**Table of densities of states at the Fermi level for crystals that contain cobalt**

The table lists the densities of states at the Fermi level of 11 crystals that contain cobalt, calculated with PBE in SIESTA 5.4.2. Geometries come from a prior relaxation with PBEsol. The formula, not the calculation, gives the mean atomic mass.

| crystal | structure | mean atomic mass (u) | DOS at the Fermi level (states/eV per atom) |
|---|---|---|---|
| Co4Ni4CN | P4/mmm | 50 | 1.4 |
| Rb2CoSe2 | Ibam | 78 | 1.1 |
| Mn4Co4CN | P4/mmm | 48 | 0.9 |
| K2CoSe2 | Ibam | 59 | 0.9 |
| VCoCu | Imm2 | 58 | 0.7 |
| Y2MnCoPb2 | P-4m2 | 118 | 0.7 |
| Co3InN | Pm-3m | 61 | 0.6 |
| CoIr3Si4 | Pm | 93 | 0.4 |
| CoNiPt2Si4 | Pm | 78 | 0.3 |
| CoPd3Si4 | Pm | 61 | 0.3 |
| CoNi3Si4 | Pm | 43 | 0.3 |

Mean density of states at the Fermi level: 0.3 states/eV per atom for the 4 crystals that contain silicon, 0.9 states/eV per atom for the rest. No clear link between mean atomic mass and density of states at the Fermi level appears here.